Computed density of states near the Fermi level and maximum zone-centre phonon frequency without LO shift of crystals of two elements

Each row is one of 16 crystals of two elements. The columns hold the density of states near the Fermi level and maximum zone-centre phonon frequency without LO shift. We calculated them in GPAW with PBEsol.

```
crystal    structure  DOS within 0.2 eV of the Fermi level (states/eV per atom)  max. phonon at Γ, no LO shift (cm⁻¹)
HfW        CsCl type                                                        1.5                                 160.9
TiNb       CsCl type                                                        2.0                                 219.0
LaSc          P4/mmm                                                        1.1                                 164.6
Hg2Pd         P4/mmm                                                        0.4                                 180.8
SrCd       CsCl type                                                        0.7                                 106.2
BaIn       CsCl type                                                        0.8                                  94.5
TiBi       rock salt                                                        1.3                                 217.2
Li3Ag          Fm-3m                                                        0.4                                 363.1
NbRu3     Cu3Au type                                                        1.1                                 209.0
HfTe         WC type                                                        0.1                                 186.8
NaTl3     Cu3Au type                                                        0.5                                 142.2
AlSn3         P4/mmm                                                        0.5                                 186.1
YCo2     cubic Laves                                                        1.3                                 258.5
NaP           P4/mmm                                                        0.3                                 285.4
CuS         P4_2/mmc                                                        0.4                                 348.7
LaPd3     Cu3Au type                                                        0.2                                 160.4
```

The density of states near the Fermi level and the maximum zone-centre phonon frequency without LO shift do not follow each other in any clear way in this set.